## Calculated values of mean nearest-neighbour distance and density across crystals of three elements

For 11 crystals of three elements, we calculated the mean nearest-neighbour distance and density with PET-OMat-S, using UPET, and the results are collected in the table below. The mean atomic mass in the table is not a calculated result, but follows directly from the chemical formula.

<table>
<tr><th>crystal</th><th>structure</th><th>mean atomic mass (u)</th><th>mean nearest-neighbour distance (Å)</th><th>density (g/cm³)</th></tr>
<tr><td>HfRuSi</td><td>P-62m</td><td>102.5</td><td>2.57</td><td>10.850</td></tr>
<tr><td>LaZnCo4</td><td>P-6m2</td><td>73.3</td><td>2.55</td><td>8.096</td></tr>
<tr><td>KLaS2</td><td>R-3m</td><td>60.5</td><td>3.01</td><td>3.413</td></tr>
<tr><td>Mo2AlN</td><td>P6_3/mmc</td><td>58.2</td><td>2.31</td><td>7.522</td></tr>
<tr><td>Ta2CuO6</td><td>P4_2/mnm</td><td>57.9</td><td>2.01</td><td>8.155</td></tr>
<tr><td>Ga3AsP2</td><td>Cmc2_1</td><td>57.7</td><td>2.40</td><td>4.395</td></tr>
<tr><td>MnFeCo2</td><td>Immm</td><td>57.2</td><td>2.45</td><td>8.243</td></tr>
<tr><td>Ga5In2P7</td><td>R3m</td><td>56.8</td><td>2.40</td><td>4.205</td></tr>
<tr><td>TaPO5</td><td>C2/c</td><td>41.7</td><td>1.66</td><td>5.164</td></tr>
<tr><td>LiCoO2</td><td>R-3m</td><td>24.5</td><td>1.97</td><td>4.995</td></tr>
<tr><td>Al5C3N</td><td>P6_3mc</td><td>20.5</td><td>1.94</td><td>2.967</td></tr>
</table>

There is a broad tendency for the mean atomic mass to be higher in crystals whose mean nearest-neighbour distance is larger. Compare MnFeCo2 with Mo2AlN. The mean nearest-neighbour distance is larger for MnFeCo2 (2.45 Å against 2.31 Å), but the mean atomic mass of MnFeCo2 is lower (57.2 u against 58.2 u). The values of the mean nearest-neighbour distance span from 1.66 Å, found for TaPO5, to 3.01 Å, found for KLaS2.